**Density and Fermi velocity of crystals of two elements**

The table lists density and Fermi velocity for 9 crystals of two elements, calculated with PBEsol in VASP.

| crystal | structure | density (g/cm³) | mean Fermi velocity (×10⁵ m/s) |
|---|---|---|---|
| PbBi | P2_1/m | 11.1 | 8.69 |
| LaSi2 | I4/mmm | 4.4 | 6.45 |
| PtB | Cmcm | 16.1 | 5.96 |
| ScAs | NiAs type | 4.9 | 4.99 |
| Ta3Mo | P2/m | 15.6 | 4.69 |
| CoSi2 | CdI2 type | 5.3 | 4.45 |
| GaSe | zinc blende | 4.4 | 4.03 |
| CrNi | CsCl type | 8.0 | 3.45 |
| Ce3Ga | Cu3Au type | 8.8 | 1.32 |

No clear connection between density and Fermi velocity can be seen among these crystals.